Worked example with crystals of three elements and their maximum zone-centre phonon frequency without LO shift and transverse speed of sound

Each row of the table below is one of 6 crystals of three elements. The columns give the maximum zone-centre phonon frequency without LO shift and transverse speed of sound, which we calculated with MACE-MPA-0 in MACE.

```
crystal   structure  max. phonon at Γ, no LO shift (cm⁻¹)  transverse speed of sound (km/s)
SiGe5N8        R-3m                                 804.0                             5.154
Ga4SnO8        C2/m                                 707.5                             3.339
MnCoNi6        Pmm2                                 269.5                             3.095
SrMn2O4        Fddd                                 591.5                             2.786
YAsO3           R3m                                 700.1                             2.352
HfSn3Se8       R-3m                                 190.4                             1.686
```

The highest maximum zone-centre phonon frequency without LO shift in the table belonged to SiGe5N8, with 804.0 cm⁻¹, and the lowest to HfSn3Se8, with 190.4 cm⁻¹. Next we compared the maximum zone-centre phonon frequency without LO shift with the transverse speed of sound. Crystals with a higher maximum zone-centre phonon frequency without LO shift mostly had a higher transverse speed of sound as well, though not in every case.

The trend breaks for YAsO3 and MnCoNi6. Although the maximum zone-centre phonon frequency without LO shift of YAsO3 is higher (700.1 cm⁻¹, compared with 269.5 cm⁻¹ for MnCoNi6), the transverse speed of sound of YAsO3 is lower (2.352 km/s, compared with 3.095 km/s). It was also useful to average by group. For the 3 crystals that contain oxygen, the mean maximum zone-centre phonon frequency without LO shift came to 666.4 cm⁻¹, compared with 421.3 cm⁻¹ for the remaining crystals.